The numbers in this table are calculated, not measured: maximum shift of a host atom, defect formation energy and maximum gap near the Fermi level for 9 point defects in crystals that contain silver, from r2SCAN+D3(BJ)-ATM runs in the unnamed plane-wave code.

| crystal | crystal structure | defect | max. shift of a host atom (Å) | defect formation energy (eV) | max. gap near the Fermi level (eV) |
|---|---|---|---|---|---|
| AgCNO | Cmcm | N vacancy, cell of 31 atoms | 1.57 | -0.8 | 1.779 |
| CuAgBr2 | P-4m2 | Br vacancy, cell of 31 atoms | 1.18 | 2.3 | 1.799 |
| AgCl | rock salt | Cl interstitial, cell of 33 atoms | 0.71 | 2.2 | 1.660 |
| Ga2Ag2Te3S | C2 | Ga vacancy, cell of 31 atoms | 0.34 | 2.9 | 0.950 |
| In2CuAgS4 | P-4m2 | In vacancy, cell of 31 atoms | 0.32 | 3.9 | 0.668 |
| SrAgBiSe3 | P2_1/m | Bi vacancy, cell of 23 atoms | 0.30 | 3.5 | 1.736 |
| InAgGeSe4 | I-4 | Ag vacancy, cell of 34 atoms | 0.20 | 1.3 | 1.462 |
| ScZrAgSe4 | Imma | Sc vacancy, cell of 27 atoms | 0.16 | 7.3 | 0.585 |
| In5AgSe4S4 | P-42m | S-on-Se antisite, cell of 28 atoms | 0.08 | -0.2 | 0.665 |

In most cases the crystal with the larger maximum shift of a host atom also has the larger maximum gap near the Fermi level. Not every pair follows it. For the Ga vacancy in Ga2Ag2Te3S the maximum shift of a host atom is 0.34 Å and for the Bi vacancy in SrAgBiSe3 it is 0.30 Å, but the maximum gap near the Fermi level of the Ga vacancy in Ga2Ag2Te3S (0.950 eV) is smaller than that of the Bi vacancy in SrAgBiSe3 (1.736 eV). Same story for the In vacancy in In2CuAgS4 versus the Ag vacancy in InAgGeSe4. The maximum shift of a host atom of the In vacancy in In2CuAgS4 is larger, 0.32 Å compared with 0.20 Å, but its maximum gap near the Fermi level is smaller, at 0.668 eV against 1.462 eV for the Ag vacancy in InAgGeSe4. On average, the maximum gap near the Fermi level is 0.761 eV for the 3 crystals that contain sulfur and 1.503 eV for the others. We treat the defects as neutral and give their energies for exchange of atoms with the pure elements.